In a series of SIESTA calculations with LDA, the band gaps were determined for 9 crystals of space group P2_1/c that contain oxygen, and the table summarizes the outcome. Before these calculations, the crystal structures had been relaxed with r2SCAN. No calculation was needed for the mean atomic mass, which is obtained directly from the chemical formula.

\begin{tabular}{lrr}
\hline
crystal & mean atomic mass (u) & band gap (eV) \\
\hline
Ba2Bi2O5 & 85.85 & 1.86 \\
MgSc2GeO6 & 28.28 & 4.29 \\
Sr2ZrHfO6 & 54.09 & 3.73 \\
NaHSeO4 & 23.85 & 3.55 \\
Sr2TaInO6 & 56.70 & 3.96 \\
K6Si2O7 & 26.85 & 3.50 \\
AlWO4 & 45.80 & 0.00 \\
HfO2 & 70.16 & 3.81 \\
ZrO2 & 41.07 & 3.46 \\
\hline
\end{tabular}

The band gap spans a range from 0.00 eV for AlWO4 up to 4.29 eV for MgSc2GeO6. Comparing the mean atomic mass with the band gap, we find no consistent pattern in these data.